Gap between filled and empty levels and change in volume per atom of point defects in crystals that contain silicon

For 16 point defects in crystals that contain silicon, the table gives gap between filled and empty levels and change in volume per atom. The values come from HSE06 calculations that I run in the unnamed code.

| crystal | crystal structure | defect | gap between filled and empty levels (eV) | change in volume (%) |
|---|---|---|---|---|
| Ba3SiO5 | I4/mcm | S-doped, cell of 36 atoms | 4.99 | 4.49 |
| HfSiO4 | I4_1/amd | Ba-doped, cell of 48 atoms | 0.68 | 3.98 |
| Si | Cmcm | Cl-doped, cell of 60 atoms | 0.00 | 0.27 |
| ZnSiN2 | Pna2_1 | Sn-doped, cell of 32 atoms | 4.28 | 3.54 |
| BaSi2 | Pnma | 6.25% Cl | 0.52 | 0.74 |
| Cu2SiS3 | Cmc2_1 | Zn-doped, cell of 36 atoms | 0.89 | 1.08 |
| SiO2 | rutile | 6.25% Se | 5.09 | 2.79 |
| Sr3SiO | Pnma | S-doped, cell of 40 atoms | 1.02 | 4.16 |
| Y2Si2O7 | P2_1/m | B-doped, cell of 44 atoms | 2.52 | -1.10 |
| SiC | P6_3mc | 12.5% O | 0.47 | 0.42 |
| Ag2HgSiSe2S2 | C2 | O-doped, cell of 32 atoms | 1.19 | -1.70 |
| Bi2SiO5 | Cmc2_1 | Ti-doped, cell of 32 atoms | 2.36 | 0.57 |
| Ca3SiO | Imma | 25% S | 1.09 | 9.02 |
| SiN2 | Pa-3 | Tl-doped, cell of 48 atoms | 0.00 | 4.01 |
| WSi2 | P6_222 | Sn-doped, cell of 27 atoms | 0.33 | 2.61 |
| SiS2 | I-42d | Ge-doped, cell of 48 atoms | 4.12 | 0.57 |

The change in volume per atom ranges from -1.70 % for O-doped Ag2HgSiSe2S2 up to 9.02 % for Ca3SiO with 25% S. The change in volume per atom tells you little about the gap between filled and empty levels here. The two show no clear link in this table. Of the crystals in the table, 3 contain sulfur. Their mean change in volume per atom is -0.02 %, against 2.73 % for the others.